Table of maximum zone-centre phonon frequency without LO shift and minimum direct gap for crystals that contain gallium

This table holds calculated values for 15 crystals that contain gallium. It gives their maximum zone-centre phonon frequency without LO shift and minimum direct gap. PBEsol in the unnamed code was used.

| crystal | structure | max. phonon at Γ, no LO shift (cm⁻¹) | minimum direct gap (eV) |
|---|---|---|---|
| Al2Ga3Sb5 | Imm2 | 315.07 | 0.527 |
| AlGaCu2Te2Se2 | C2 | 324.78 | 0.404 |
| Al5GaSb6 | Pmm2 | 331.19 | 1.042 |
| Al3Ga2As5 | C2 | 352.41 | 1.318 |
| Ga5As4P | Imm2 | 353.46 | 0.657 |
| GaAlAs2 | Pmc2_1 | 359.35 | 0.983 |
| AlGaCdSe4 | I-4 | 366.03 | 1.785 |
| AgGaS2 | R3m | 370.83 | 0.750 |
| Al2Ga2As3P | P-4m2 | 417.96 | 1.125 |
| Sc3Ga2N5 | Immm | 645.83 | 1.025 |
| GaBP2 | P-4m2 | 674.22 | 0.620 |
| MgGa2GeN4 | I-4 | 694.91 | 1.939 |
| AlGa7N8 | P-4m2 | 769.88 | 1.915 |
| Al2Ga2SnO8 | C2/m | 819.78 | 2.912 |
| Ga4SiSnO10 | Amm2 | 847.16 | 2.625 |

The minimum direct gap ranges from 0.404 eV for AlGaCu2Te2Se2 to 2.912 eV for Al2Ga2SnO8. The minimum direct gap and the maximum zone-centre phonon frequency without LO shift tend to rise together. A larger minimum direct gap mostly goes with a higher maximum zone-centre phonon frequency without LO shift. The tendency does not hold for Al3Ga2As5 and GaBP2. The minimum direct gap of Al3Ga2As5 is larger (1.318 eV, against 0.620 eV for GaBP2). Its maximum zone-centre phonon frequency without LO shift is lower (352.41 cm⁻¹, against 674.22 cm⁻¹). Compare Al5GaSb6 (minimum direct gap 1.042 eV) with Sc3Ga2N5 (minimum direct gap 1.025 eV). The minimum direct gap is nearly the same. The maximum zone-centre phonon frequency without LO shift is not: 331.19 cm⁻¹ against 645.83 cm⁻¹.